The numbers below are calculated, not measured: outward shift of the neighbours, maximum shift of a host atom and defect formation energy for 9 point defects in crystals that contain bismuth, obtained with PBEsol in VASP.

```
crystal	crystal structure	defect	mean outward shift of neighbours (Å)	max. shift of a host atom (Å)	defect formation energy (eV)
CdBiClO2	–	Bi vacancy, sheet, cell of 19 atoms	0.355	2.2	6.5
NaBiSeS	R3m	Bi vacancy, cell of 27 atoms	0.174	0.3	4.3
Sc2Ni2BiSb	R3m	Ni-on-Sc antisite (10-fold site), cell of 24 atoms	-0.014	0.1	3.6
InBi2SbTe6	–	Bi vacancy (site 2 of 2), sheet, cell of 19 atoms	0.012	1.7	2.1
In2Bi	P6_3/mmc	In vacancy (11-fold site), cell of 35 atoms	-0.060	0.1	0.5
K2Hg2BiSb	P-6m2	Bi-on-Sb antisite, cell of 24 atoms	0.056	0.1	0.2
BiSb3Te3Se3	–	Se-on-Te antisite (site 3 of 3), sheet, cell of 20 atoms	-0.028	0.0	-0.2
In2BiSb	R3m	Sb-on-Bi antisite, +0.8% biaxial strain in the (0001) plane, cell of 28 atoms	-0.059	0.1	-0.2
LiHg2Bi	Heusler	Li-on-Hg antisite, cell of 32 atoms	0.078	0.2	-0.5
```

If you sort by outward shift of the neighbours, the Bi vacancy in CdBiClO2 comes out on top with 0.355 Å and the In vacancy in In2Bi at the bottom with -0.060 Å. There is a general tendency for the outward shift of the neighbours to be larger when the maximum shift of a host atom is larger, but it is a tendency, not a strict rule.

Compare the Bi vacancy in InBi2SbTe6 with the Li-on-Hg antisite in LiHg2Bi. Although the Bi vacancy in InBi2SbTe6 has the larger maximum shift of a host atom, 1.7 Å against 0.2 Å, its outward shift of the neighbours of 0.012 Å is smaller than that of the Li-on-Hg antisite in LiHg2Bi, 0.078 Å. Among the 5 crystals that contain antimony, the mean outward shift of the neighbours is -0.007 Å. The remaining crystals give 0.137 Å.

Note on conventions: neutral defects only, and energies relative to the pure elements as the source or sink of atoms.